Listed below are 8 crystals of space group I422 that contain tin together with their band gap, lattice parameter a and formation energy, as calculated in VASP at the r2SCAN level.

```
crystal      band gap (eV)  a (Å)  formation energy (eV/atom)
CsLiSn4Cl10           3.29   7.95                     -1.3470
KLiSn4Cl10            3.26   7.87                     -1.3375
NaLiSn4Cl10           3.14   7.89                     -1.2879
KLiSn4Br10            2.59   8.26                     -1.1639
KLiSn4I10             1.69   8.84                     -0.8678
SrCaNi8Sn4            0.00   7.75                     -0.3136
SrCaCo8Sn4            0.00   8.08                     -0.0755
SrCaPd8Sn4            0.00   8.11                     -0.6754
```

The lattice parameter a ranges from 7.75 Å for SrCaNi8Sn4 up to 8.84 Å for KLiSn4I10. We find no clear pattern linking the lattice parameter a to the band gap in this set. The 3 crystals that contain potassium have a mean lattice parameter a of 8.32 Å, the others a mean of 7.96 Å. The series KLiSn4Cl10 7.87 Å, KLiSn4Br10 8.26 Å, KLiSn4I10 8.84 Å replaces one element by the next one down its group, and the lattice parameter a grows each time. Whether all of these crystals can be made is not something these calculations reveal, and some exist only on paper.